We calculate the work function and density of states near the Fermi level of 13 films with (001) faces with optB86b-vdW, running VASP 6.6.1, and collect the results in this table. The crystal structures come from an earlier relaxation with r2SCAN.

| crystal | crystal structure | film | work function (eV) | DOS within 0.2 eV of the Fermi level (states/eV per atom) |
|---|---|---|---|---|
| NiGe(001) | Pnma | 11.5 Å | 4.619 | 0.46 |
| PdSe2(001) | Pa-3 | 12.5 Å | 5.068 | 0.43 |
| CdO(001) | rock salt | 18.8 Å | 5.065 | 0.22 |
| Zn2C(001) | P4_2/mnm | 8.2 Å | 4.684 | 0.22 |
| AlPt(001) | P2_13 | 9.7 Å | 4.694 | 0.30 |
| PtGe(001) | Pnma | 15.2 Å | 4.770 | 0.36 |
| V3Cu2(001) | I4/mmm | 20.6 Å | 4.701 | 0.90 |
| Nb2MoSi6(001) | C222 | 19.6 Å | 4.089 | 0.49 |
| ZrN(001) | rock salt | 20.5 Å | 2.537 | 0.35 |
| HfSi(001) | Pnma | 10.4 Å | 4.210 | 0.63 |
| CoIrSiGe(001) | P2_1 | 14.1 Å | 4.893 | 0.65 |
| LaGa2(001) | Imma | 4.2 Å | 3.111 | 1.13 |
| TiNbN2(001) | I4_1/amd | 10.7 Å | 3.320 | 0.45 |

Across these crystals, the density of states near the Fermi level and the work function do not relate in any obvious pattern.